Crystals that contain aluminium and their calculated effective hole mass and elastic constant C44

Table 1 gives calculated values of effective hole mass and elastic constant C44 for 13 crystals that contain aluminium. The calculations used PBE+D3 and were run in CP2K 2026.2.

<table>
<tr><th>crystal</th><th>structure</th><th>hole mass (mₑ)</th><th>C44 (GPa)</th></tr>
<tr><td>Al2SbAs</td><td>P3m1</td><td>0.219</td><td>27.3</td></tr>
<tr><td>Al2AsP</td><td>R3m</td><td>0.282</td><td>39.3</td></tr>
<tr><td>Al2SbAs</td><td>R3m</td><td>0.191</td><td>30.8</td></tr>
<tr><td>Al4SbAs3</td><td>P-43m</td><td>0.203</td><td>48.9</td></tr>
<tr><td>Al3Sb2As</td><td>I-4m2</td><td>0.183</td><td>42.2</td></tr>
<tr><td>AlAs</td><td>zinc blende</td><td>0.235</td><td>53.1</td></tr>
<tr><td>AlInCu2Te4</td><td>I-4</td><td>0.137</td><td>24.3</td></tr>
<tr><td>Al3SbAsP</td><td>P3m1</td><td>0.246</td><td>33.2</td></tr>
<tr><td>AlBSbAs</td><td>R3m</td><td>0.214</td><td>45.9</td></tr>
<tr><td>AlIn2AsP2</td><td>P3m1</td><td>0.128</td><td>27.5</td></tr>
<tr><td>Al3AsP2</td><td>P3m1</td><td>0.313</td><td>40.5</td></tr>
<tr><td>Al3As2P</td><td>P3m1</td><td>0.271</td><td>38.1</td></tr>
<tr><td>AlGa2As2P</td><td>I-4m2</td><td>0.163</td><td>55.9</td></tr>
</table>

Of the crystals listed, AlGa2As2P has the highest elastic constant C44, at 55.9 GPa. The lowest elastic constant C44 belongs to AlInCu2Te4, at 24.3 GPa. No systematic trend links the elastic constant C44 to the effective hole mass in this set. Al2SbAs (P3m1) and AlIn2AsP2 have nearly the same elastic constant C44, 27.3 GPa and 27.5 GPa. Their effective hole masses differ clearly, at 0.219 mₑ and 0.128 mₑ.